The values in the table below are the mean nearest-neighbour distance and maximum zone-centre phonon frequency without LO shift of 17 crystals that contain nitrogen, calculated with PBEsol+D3 using SIESTA. The mean atomic mass in the table is not a result of the calculations but follows directly from the formula.

<table>
<tr><th>crystal</th><th>mean nearest-neighbour distance (Å)</th><th>mean atomic mass (u)</th><th>max. phonon at Γ, no LO shift (cm⁻¹)</th></tr>
<tr><td>SiBPN4 (R3)</td><td>1.50</td><td>18.0</td><td>1384.68</td></tr>
<tr><td>BN (zinc blende)</td><td>1.56</td><td>12.4</td><td>1086.53</td></tr>
<tr><td>KNO2 (Imm2)</td><td>1.65</td><td>21.3</td><td>1312.06</td></tr>
<tr><td>ZnSiN2 (R3m)</td><td>1.78</td><td>30.4</td><td>1017.94</td></tr>
<tr><td>MgGeN2 (P3m1)</td><td>1.88</td><td>31.2</td><td>814.05</td></tr>
<tr><td>AlN (wurtzite)</td><td>1.89</td><td>20.5</td><td>728.53</td></tr>
<tr><td>MgGa2GeN4 (Pmm2)</td><td>1.89</td><td>36.6</td><td>756.32</td></tr>
<tr><td>CuAsN2 (I-42d)</td><td>1.90</td><td>41.6</td><td>679.48</td></tr>
<tr><td>Li4NF (I4_1/a)</td><td>1.91</td><td>10.1</td><td>665.28</td></tr>
<tr><td>AlN (rock salt)</td><td>2.02</td><td>20.5</td><td>489.30</td></tr>
<tr><td>Al2PN (Cm)</td><td>2.03</td><td>24.7</td><td>642.51</td></tr>
<tr><td>AlN (NiAs type)</td><td>2.04</td><td>20.5</td><td>796.05</td></tr>
<tr><td>CuSbN2 (I-42d)</td><td>2.04</td><td>53.3</td><td>567.98</td></tr>
<tr><td>Sn3N4 (P6_3/m)</td><td>2.05</td><td>58.9</td><td>768.68</td></tr>
<tr><td>MgGeN2 (R-3m)</td><td>2.09</td><td>31.2</td><td>672.68</td></tr>
<tr><td>Ga3As2N (I-4m2)</td><td>2.25</td><td>62.2</td><td>442.38</td></tr>
<tr><td>In2AsN (P-4m2)</td><td>2.33</td><td>79.6</td><td>405.59</td></tr>
</table>

- The highest maximum zone-centre phonon frequency without LO shift belongs to SiBPN4 and the lowest maximum zone-centre phonon frequency without LO shift belongs to In2AsN, with values of 1384.68 cm⁻¹ and 405.59 cm⁻¹.
- The maximum zone-centre phonon frequency without LO shift tends to move opposite to the mean nearest-neighbour distance, in the sense that crystals whose mean nearest-neighbour distance is larger mostly have a lower maximum zone-centre phonon frequency without LO shift.
- An example that does not follow the pattern is Sn3N4, whose mean nearest-neighbour distance of 2.05 Å exceeds the 1.91 Å of Li4NF, while the maximum zone-centre phonon frequency without LO shift of Sn3N4 (768.68 cm⁻¹) is higher than that of Li4NF (665.28 cm⁻¹).
- The 3 crystals that contain arsenic have a mean maximum zone-centre phonon frequency without LO shift of 509.15 cm⁻¹, while the others average 835.90 cm⁻¹.